The following table gives volume per atom, band gap and density for 8 crystals that contain tellurium. The values were obtained from r2SCAN calculations performed with VASP 6.6.1.

```
crystal,structure,volume per atom (Å³),band gap (eV),density (g/cm³)
Ge6Te2Se3S,C2/m,23.363,0.0,5.69
GaInTe3,P6_3/mmc,32.235,0.0,5.85
Ge2BiSb3Te8,Pm,31.637,0.0,6.52
Mg5TeSe3S,Cm,21.022,2.2,4.09
Mg2GaCuTe4,I-42m,30.467,1.3,4.72
ZnAu2GeTe4,I-4,29.867,0.0,7.24
HgPb2Te2Se,I4mm,31.477,0.0,8.35
Cu2HgSiTe4,I-4,28.118,0.5,6.39
```

- In general, the density is lower where the band gap is larger, although the trend is not strict.
- The tendency does not hold for Cu2HgSiTe4 compared with Ge6Te2Se3S. Although the band gap of Cu2HgSiTe4 is larger, 0.5 eV as opposed to 0.0 eV, its density of 6.39 g/cm³ is higher than the 5.69 g/cm³ of Ge6Te2Se3S.
- In terms of density, HgPb2Te2Se (8.35 g/cm³) and Mg5TeSe3S (4.09 g/cm³) mark the two ends of the range.

The calculations say nothing about whether each of these crystals can be produced. A number of them exist on paper only.